## Density and mean nearest-neighbour distance of crystals of three elements, calculated values

For this sheet I ran PBEsol calculations in VASP on 12 crystals of three elements. The table gives the resulting density and mean nearest-neighbour distance. I did not calculate the mean atomic mass. It is fixed by the chemical formula alone.

```
crystal    structure  mean atomic mass (u)  density (g/cm³)  mean nearest-neighbour distance (Å)
Cs4Au7Sn2       R-3m                   165              9.0                               2.9452
NbW2Mo            Pm                   139             14.5                               2.7391
HfCuSn         P-62m                   120             11.1                               2.6861
SrMnSi        P4/nmm                    57              4.1                               2.6159
Cd5Se4S        I-4m2                    91              5.5                               2.6065
CrCdSe2          R3m                    81              5.2                               2.5168
Al3InAs4       I-42m                    62              4.3                               2.4785
TaGe2B          P3m1                    84              8.4                               2.2915
Ti2VC2      P6_3/mmc                    34              5.0                               2.0491
Na2PtH6        Fm-3m                    27              4.3                               1.8482
Sn3CO8          Cmmm                    41              6.4                               1.8425
Ag2SiO3         Cmcm                    49              5.7                               1.8052
```

Among these crystals, the density of NbW2Mo is highest, at 14.5 g/cm³, while that of SrMnSi is lowest, at 4.1 g/cm³. Crystals with a higher density mostly have a higher mean atomic mass as well. One counterexample is Ti2VC2 compared with SrMnSi. Its density is higher (5.0 g/cm³ versus 4.1 g/cm³), while its mean atomic mass is lower (34 u versus 57 u). Density is mean atomic mass over volume per atom. The mean mass is higher for SrMnSi, but its volume per atom of 23.162 Å³ exceeds the 11.429 Å³ of Ti2VC2 by enough to make SrMnSi less dense.